**Table of band gap and electron affinity for a set of films that contain phosphorus**

This table brings together the band gap and electron affinity of 14 films that contain phosphorus. The numbers come from calculations with LDA in the unnamed code.

| crystal | crystal structure | film | band gap (eV) | electron affinity (eV) |
|---|---|---|---|---|
| Ga2In3As2P3(010) | Imm2 | 8.1 Å | 0.88 | 4.284 |
| Ga5AsP2N2(11-20) | R3m | 3.6 Å | 2.12 | 3.722 |
| Ga3AsP2(11-20) | P3m1 | 5.8 Å | 0.18 | 5.242 |
| Ga2AsP(11-20) | R3m | 3.9 Å | 1.57 | 3.972 |
| Ga2SbP(11-20) | – | 8 Å, P at the surface | 1.18 | 4.260 |
| InCuPI(11-20) | R3m | 6.2 Å | 0.70 | 4.496 |
| In3AsP2(11-20) | P3m1 | 8.3 Å | 1.08 | 4.191 |
| AlInP2(11-20) | R3m | 4.0 Å | 1.91 | 3.961 |
| Al2Ga2As3P(11-20) | R3m | 9.8 Å | 0.70 | 4.690 |
| InP(10-10) | wurtzite | 14.2 Å | 0.89 | 4.391 |
| BP(11-20) | wurtzite | 9.5 Å | 1.10 | 4.583 |
| Al2GaP3(11-20) | P3m1 | 5.8 Å | 0.36 | 5.374 |
| GaAlP2(11-20) | P3m1 | 5.7 Å | 1.08 | 4.814 |
| In3Sb2P(110) | – | 14 Å, P at the surface | 0.28 | 4.589 |

The largest electron affinity belongs to Al2GaP3(11-20) and the smallest electron affinity to Ga5AsP2N2(11-20), with 5.374 eV and 3.722 eV respectively. As a rule, though not without exceptions, a crystal with a larger band gap in this table has a smaller electron affinity. Compare GaAlP2(11-20) with InCuPI(11-20): the band gap is larger for GaAlP2(11-20) (1.08 eV against 0.70 eV), while the electron affinity is larger (4.814 eV against 4.496 eV).